# Point defects in crystals that contain oxygen: change in volume per atom and maximum gap near the Fermi level

The table below lists the change in volume per atom and maximum gap near the Fermi level of 16 point defects in crystals that contain oxygen, as calculated with PBEsol in VASP 6.6.1.

```
crystal    crystal structure                                                              defect  change in volume (%)  max. gap near the Fermi level (eV)
Ba2ZrPbO6              Fm-3m                                          Ca-doped, cell of 40 atoms                -0.717                                 2.4
BaTiO3                   R3m  Sn-doped, −3% biaxial strain in the (0001) plane, cell of 35 atoms                 0.591                                 2.1
Zr2HfTiO8                 P2                                                            12.5% As                 7.286                                 1.0
GeSn3O8                   P2                                          Ti-doped, cell of 24 atoms                -2.061                                 1.9
Ga2O3                   C2/m                                                            12.5% Sn                 5.255                                 1.3
SiGeO4                I4_1md                                          Al-doped, cell of 36 atoms                -0.361                                 3.3
Li2ZrTeO6                 R3                                          Hg-doped, cell of 40 atoms                 4.218                                 2.5
Li8ZrO6                  R-3                                                             16.7% N                 2.926                                 3.4
HfTi3O8                 P2/m                                           V-doped, cell of 24 atoms                -0.424                                 1.2
MgZn2O3                   Cm                                                              25% Ga                 2.248                                 0.9
TiSiN2O                   Cm                                                               25% F                -0.591                                 2.0
Si3GeO8                 C2/m                                                            16.7% Al                 1.854                                 3.8
Ba2ZrTiO6               P4mm                                          Hf-doped, cell of 40 atoms                 1.083                                 2.5
NaLiTa2O6                 R3                                          Sn-doped, cell of 40 atoms                 0.807                                 3.2
Lu6WO12                  R-3                                                             4.17% S                 2.849                                 2.1
Y2Sc4O9                   R3                                                             11.1% N                 0.648                                 2.4
```

Among the crystals listed, Zr2HfTiO8 with 12.5% As has the largest change in volume per atom, at 7.286 %, and Ti-doped GeSn3O8 the smallest, at -2.061 %. Comparing the maximum gap near the Fermi level with the change in volume per atom across the table reveals no evident trend. For the subset of 3 crystals that contain germanium, the average change in volume per atom amounts to -0.189 %, whereas the other crystals give an average of 2.014 %.